Below are 9 crystals of space group Amm2 with their volume per atom, transverse speed of sound and longitudinal speed of sound. The values come from calculations with PBE, run in the unnamed plane-wave code.

```
crystal,volume per atom (Å³),transverse speed of sound (km/s),longitudinal speed of sound (km/s)
KNaAu2S2,27.8,0.9,1.803
CdHg3SeS3,27.6,1.5,3.216
Sr4In2PN,30.5,1.8,3.311
Rb3KNi2O4,23.0,1.9,3.436
Mg3CdSeS3,24.7,2.5,5.007
TaAlPb2O6,12.6,2.5,4.833
Al4SbAsP2,23.6,3.5,6.114
Al4AsP3,21.5,4.1,7.219
MgZnSi4O10,9.8,4.6,8.566
```

MgZnSi4O10 has the highest transverse speed of sound in the table, 4.6 km/s. KNaAu2S2 has the lowest transverse speed of sound, 0.9 km/s. The transverse speed of sound and the longitudinal speed of sound tend to go together. A higher transverse speed of sound usually comes with a higher longitudinal speed of sound. Of these crystals, 3 contain sulfur. Their mean transverse speed of sound is 1.6 km/s, against 3.1 km/s for the others.